# Results for crystals that contain germanium: mean nearest-neighbour distance, band gap and formation energy

For 14 crystals that contain germanium, the mean nearest-neighbour distance, band gap and formation energy were calculated with rVV10, using the unnamed plane-wave code. The results are given in the table below.

| crystal | structure | mean nearest-neighbour distance (Å) | band gap (eV) | formation energy (eV/atom) |
|---|---|---|---|---|
| Si4GeC3 | R3m | 1.9703 | 0.0 | 0.0499 |
| Ge7SnTe4 | Cm | 2.6038 | 0.0 | 0.0152 |
| Ge2As2Te5 | P3m1 | 2.9001 | 0.0 | -0.0360 |
| GaGeTe3 | P-31m | 2.6595 | 0.0 | -0.0917 |
| GaGe2BiTe5 | P3m1 | 2.9830 | 0.0 | -0.1362 |
| Ga3GeBiTe7 | P3m1 | 2.9205 | 0.0 | -0.1407 |
| Ga2GeTe4 | R3m | 2.8406 | 0.0 | -0.1550 |
| GeS | Cmcm | 2.4051 | 0.7 | -0.3880 |
| GeSnSb4S8 | R-3m | 2.7620 | 0.4 | -0.3981 |
| GeS | Pnma | 2.4867 | 1.3 | -0.4339 |
| GeSnS2 | Pmn2_1 | 2.5768 | 0.9 | -0.5192 |
| ScGeSnSbS5 | P3m1 | 2.7005 | 0.7 | -0.8613 |
| ZnGe2SnO4 | Pmm2 | 2.0721 | 1.3 | -1.2323 |
| MgZn2Ge3O6 | P3m1 | 2.0332 | 0.7 | -1.4190 |

At the upper end of the formation energy values is Si4GeC3, with 0.0499 eV/atom. At the lower end is MgZn2Ge3O6, with -1.4190 eV/atom. The band gap and the formation energy mostly move in opposite directions. A crystal with a larger band gap usually has a lower formation energy. Compare GeS (Pnma) and MgZn2Ge3O6: the band gap is larger for GeS (Pnma) (1.3 eV as opposed to 0.7 eV), yet the formation energy of GeS (Pnma) is higher, at -0.4339 eV/atom against -1.4190 eV/atom. Of the crystals in the table, 6 contain tellurium. Their mean formation energy is -0.0907 eV/atom, while the remaining crystals average -0.6502 eV/atom.